This table shows the ionisation energy and electron affinity of 8 films with (11-20) faces that contain sulfur. None of the values is measured: all were calculated in CP2K 2026.2 with LDA. Before these calculations, the structures had been relaxed with another method, r2SCAN.

```
crystal          crystal structure   film  ionisation energy (eV)  electron affinity (eV)
V2SiS2N2(11-20)              P-6m2  6.0 Å                    5.70                   5.634
Cd3SeS2(11-20)               P-3m1  7.7 Å                    5.30                   5.231
Cd2SeS(11-20)                 P3m1  8.4 Å                    6.08                   4.486
MnZnS2(11-20)                 P3m1  3.8 Å                    5.33                   4.305
Cd5Te4S(11-20)                 R3m  9.0 Å                    5.55                   4.208
KCrS2(11-20)                  R-3m  7.2 Å                    3.37                   3.307
CsCrS2(11-20)                 R-3m  7.3 Å                    2.65                   2.563
La2SO2(11-20)                P-3m1  8.0 Å                    4.33                   2.004
```

Crystals with a higher ionisation energy tend to have a larger electron affinity as well. Cd5Te4S(11-20) and Cd3SeS2(11-20) are one example that goes against this tendency. Cd5Te4S(11-20) has the higher ionisation energy (5.55 eV against 5.30 eV), but its electron affinity is smaller: 4.208 eV against 5.231 eV.